## Point defects in crystals that contain silicon, computed distance to the site's neighbours and change in volume per atom

For 10 point defects in crystals that contain silicon, the distance to the site's neighbours and change in volume per atom were calculated with r2SCAN using VASP 6.6.1. The results are collected in the following table.

| crystal | crystal structure | defect | mean distance to neighbours (Å) | change in volume (%) |
|---|---|---|---|---|
| SiC | P6_3mc | 16.7% N | 1.8695 | -1.308 |
| Si5C | P-6m2 | Sn-doped, cell of 36 atoms | 2.4723 | 1.841 |
| Co2NiPtSi4 | Pm | 6.25% Al | 2.4993 | 0.504 |
| SiSn | P3m1 | 8.33% Al | 2.6385 | 0.773 |
| TiSi2 | Fddd | Hf-doped, cell of 36 atoms | 2.7295 | 1.312 |
| Si | C2/m | 12.5% Ga | 2.4981 | 2.135 |
| Si3Sn | R3m | Sb-doped, cell of 28 atoms | 2.5796 | -0.389 |
| Si2GeSnO8 | Cmm2 | 6.25% H | 1.9876 | 1.671 |
| NbW2MoSi8 | Cmmm | 3.12% Ga | 2.6633 | 0.461 |
| TaSi3C4 | P3m1 | B-doped, cell of 32 atoms | 1.9494 | 1.265 |

The change in volume per atom ranges from -1.308 % for SiC with 16.7% N to 2.135 % for Si with 12.5% Ga. The table does not suggest any clear connection between the distance to the site's neighbours and the change in volume per atom. A similar distance to the site's neighbours does not imply a similar change in volume per atom: Co2NiPtSi4 with 6.25% Al (2.4993 Å) and Si with 12.5% Ga (2.4981 Å) have values of the change in volume per atom of 0.504 % and 2.135 %.